## A table of densities for crystals of space group R-3m

We calculated the densities of 16 crystals of space group R-3m with PW91, using SIESTA, and collected the results in the table. The mean atomic mass column needs no calculation of the crystal. The formula fixes it.

| crystal | density (g/cm³) | mean atomic mass (u) |
|---|---|---|
| CoRh | 10.435 | 81 |
| TiRu | 8.158 | 74 |
| TlAuO2 | 11.973 | 108 |
| InCuO2 | 6.053 | 53 |
| La2GaAgAu4 | 11.639 | 155 |
| YAlN2 | 5.125 | 36 |
| Ni4CuAuSn2 | 10.637 | 92 |
| CuRhO2 | 6.827 | 50 |
| YAl3N4 | 4.651 | 28 |
| YInN2 | 6.888 | 58 |
| NbMoN2 | 8.501 | 54 |
| ZrTiO4 | 5.437 | 34 |
| Co3Cu3Sn2 | 9.003 | 76 |
| YGaN2 | 6.284 | 47 |
| W3Mo | 16.670 | 162 |
| AlAg | 6.495 | 67 |

Where the density is higher, the mean atomic mass is usually higher too. One pair that goes against it is NbMoN2 (density 8.501 g/cm³, mean atomic mass 54 u) and AlAg (density 6.495 g/cm³, mean atomic mass 67 u). NbMoN2 has the higher density, yet its mean atomic mass is lower. AlAg is less dense than NbMoN2 even with heavier atoms, since each atom takes up more space: 17.24 Å³ for AlAg and 10.59 Å³ for NbMoN2. PW91 usually gives volumes slightly larger than measured ones, so its densities come out slightly too low.